## Computed effective electron mass and band gap for a set of crystals that contain yttrium

Here we compare 7 crystals that contain yttrium in terms of their effective electron mass and band gap. The values were computed with r2SCAN+rVV10, using VASP. All structures were first relaxed with PBE and then used as they were. The mean atomic mass is included for reference. It comes from the formula, not from the calculations.

| crystal | electron mass (mₑ) | mean atomic mass (u) | band gap (eV) |
|---|---|---|---|
| YAl4N5 (I4/m) | 0.4 | 26.69 | 3.001 |
| YIn4N5 (Immm) | 0.1 | 61.82 | 0.377 |
| LaY2ScO6 (R3) | 0.7 | 45.77 | 4.707 |
| YAlO3 (C2/m) | 3.0 | 32.78 | 4.563 |
| YGa2N3 (P-3m1) | 0.3 | 45.06 | 1.590 |
| Y3Sc2N5 (R-3m) | 0.2 | 42.67 | 0.436 |
| YGaN2 (P-4m2) | 0.2 | 46.66 | 0.727 |

On the whole, the band gap is larger in crystals whose effective electron mass is larger, although not in every case. The tendency breaks down for YAlO3 and LaY2ScO6: YAlO3 has the larger effective electron mass of the two (3.0 mₑ against 0.7 mₑ), yet its band gap (4.563 eV) is smaller than that of LaY2ScO6 (4.707 eV). The effective electron mass is largest for YAlO3 (3.0 mₑ) and smallest for YIn4N5 (0.1 mₑ).